### Calculated band gap and mean nearest-neighbour distance of crystals of three elements

Using VASP, the band gap and mean nearest-neighbour distance of 10 crystals of three elements were calculated with rev-vdW-DF2. The results are tabulated below.

```
crystal   structure  band gap (eV)  mean nearest-neighbour distance (Å)
Sc4CdTe7      P-3m1           0.22                                 2.90
MnPtBi     P4_2/mmc           0.00                                 2.78
Sn8Se5S3         P1           0.55                                 2.70
W4Te7Se          Cm           0.78                                 2.69
NbW3Se8       P-6m2           0.00                                 2.56
Co2I3Cl3       Amm2           0.54                                 2.39
CoSbS3         P4mm           0.00                                 2.29
AlB4As5         R3m           0.00                                 2.11
CdSnO3          R-3           1.00                                 2.11
AlBAs2         C2/m           0.00                                 2.10
```

The crystals CdSnO3 and AlBAs2 have nearly the same mean nearest-neighbour distance (2.11 Å and 2.10 Å) but clearly different values of band gap (1.00 eV and 0.00 eV). In these data, the mean nearest-neighbour distance gives no clear indication of the band gap.